You'll find 11 crystals of space group R-3 listed below together with their mean nearest-neighbour distance, Poisson's ratio and formation energy, each calculated with SevenNet-0 using SevenNet.

```
crystal    mean nearest-neighbour distance (Å)  Poisson's ratio  formation energy (eV/atom)
La2YAlO6                                2.0716            0.336                     -3.3528
HfZnO3                                  2.0463            0.402                     -2.6338
La2HfPbO6                               2.2020            0.304                     -2.9776
AlInS3                                  2.4452            0.393                     -0.7568
WMo6                                    2.7334            0.479                     -0.0110
MgHfO3                                  2.0459            0.297                     -3.2128
SiPbB2O6                                1.5488            0.311                     -2.2555
La2AlRuO6                               2.0366            0.391                     -2.6999
Ca3MgTe8                                2.8934            0.448                     -0.9137
YAlO3                                   1.9885            0.324                     -3.2010
CaMg3Te8                                2.8512            0.415                     -0.6762
```

Of all the crystals here, WMo6 has the highest Poisson's ratio (0.479) and MgHfO3 the lowest (0.297). If you compare two crystals, the one with the higher Poisson's ratio usually has the higher formation energy as well. La2YAlO6 has a higher Poisson's ratio than La2HfPbO6 (0.336 against 0.304), but its formation energy, -3.3528 eV/atom, is lower than that of La2HfPbO6, -2.9776 eV/atom. If you take the 7 crystals that contain oxygen, their mean Poisson's ratio comes to 0.338, against 0.434 for the remainder. With a Poisson's ratio of 0.393, AlInS3 is very close to La2AlRuO6 at 0.391. Their formation energy is another matter, at -0.7568 eV/atom and -2.6999 eV/atom respectively.